Maximum atomic spin moment and distance to the site's neighbours computed for titanium-doped crystals

For 16 titanium-doped crystals, the table reports maximum atomic spin moment and distance to the site's neighbours as obtained from calculations with r2SCAN+rVV10. These calculations were carried out in the unnamed code.

| crystal | crystal structure | defect | max. spin moment of an atom (μB) | mean distance to neighbours (Å) |
|---|---|---|---|---|
| MgTe | wurtzite | Ti-doped, cell of 48 atoms | 1.700 | 2.802 |
| GeBiSb3Se7 | P3m1 | Ti-doped, cell of 48 atoms | 0.879 | 2.674 |
| MnNiF6 | R-3 | Ti-doped, cell of 32 atoms | 2.648 | 1.866 |
| CdGeP2 | I-42d | Ti-doped, cell of 32 atoms | 1.239 | 2.469 |
| Ge2Sb2Te5 | P-3m1 | Ti-doped, cell of 36 atoms | 1.352 | 2.817 |
| Zn2AlCuS4 | I-42m | Ti-doped, cell of 40 atoms | 0.820 | 2.353 |
| LaAlO3 | R-3c | Ti-doped, cell of 40 atoms | 0.650 | 1.991 |
| PbTe | rock salt | Ti-doped, cell of 32 atoms | 1.788 | 3.030 |
| MgMnCr4Se8 | F-43m | Ti-doped, cell of 28 atoms | 4.361 | 2.601 |
| Mg2AlAgTe4 | I-42m | Ti-doped, cell of 40 atoms | 0.968 | 2.690 |
| GaP | wurtzite | Ti-doped, cell of 36 atoms | 0.726 | 2.410 |
| Co3W | P6_3/mmc | Ti-doped, cell of 24 atoms | 0.691 | 2.532 |
| InP | zinc blende | Ti-doped, cell of 32 atoms | 0.765 | 2.440 |
| Ca2VO3 | C2/m | Ti-doped, cell of 48 atoms | 2.298 | 2.208 |
| VO2 | P4_2/mnm | Ti-doped, cell of 24 atoms | 1.126 | 1.951 |
| GeBi2Te4 | R-3m | Ti-doped, cell of 28 atoms | 1.002 | 2.891 |

Ti-doped MgMnCr4Se8 shows the largest maximum atomic spin moment in the table, with 4.361 μB. Ti-doped LaAlO3 lies at the other end, with 0.650 μB. Knowing the maximum atomic spin moment of a crystal in this table says little about its distance to the site's neighbours. The 3 crystals that contain magnesium have a mean maximum atomic spin moment of 2.343 μB. The remaining crystals average 1.230 μB.